Crystals that contain tungsten, computed densities of states near the Fermi level

The table lists densities of states near the Fermi level for 6 crystals that contain tungsten, calculated with WC in GPAW 26.7.0. Structures were relaxed beforehand with PBE. Mean atomic mass follows directly from composition and needs no calculation.

<table>
<tr><th>crystal</th><th>structure</th><th>mean atomic mass (u)</th><th>DOS within 0.2 eV of the Fermi level (states/eV per atom)</th></tr>
<tr><td>Ru4WMo3</td><td>P-6m2</td><td>109.5</td><td>0.91</td></tr>
<tr><td>Co6WMo</td><td>P-6m2</td><td>79.2</td><td>0.88</td></tr>
<tr><td>ZrWSe8</td><td>P422</td><td>90.7</td><td>0.30</td></tr>
<tr><td>WSiGe</td><td>Cmcm</td><td>94.9</td><td>0.18</td></tr>
<tr><td>CrWB8</td><td>C2/m</td><td>32.2</td><td>0.12</td></tr>
<tr><td>WMoSi4</td><td>C2/m</td><td>65.4</td><td>0.09</td></tr>
</table>

At the top of the density of states near the Fermi level range is Ru4WMo3 with 0.91 states/eV per atom. At the bottom is WMoSi4 with 0.09 states/eV per atom. As a rule, the density of states near the Fermi level is higher in crystals whose mean atomic mass is higher. The tendency does not hold for WSiGe and Co6WMo. Despite a higher mean atomic mass (94.9 u against 79.2 u), WSiGe has a lower density of states near the Fermi level, 0.18 states/eV per atom against 0.88 states/eV per atom.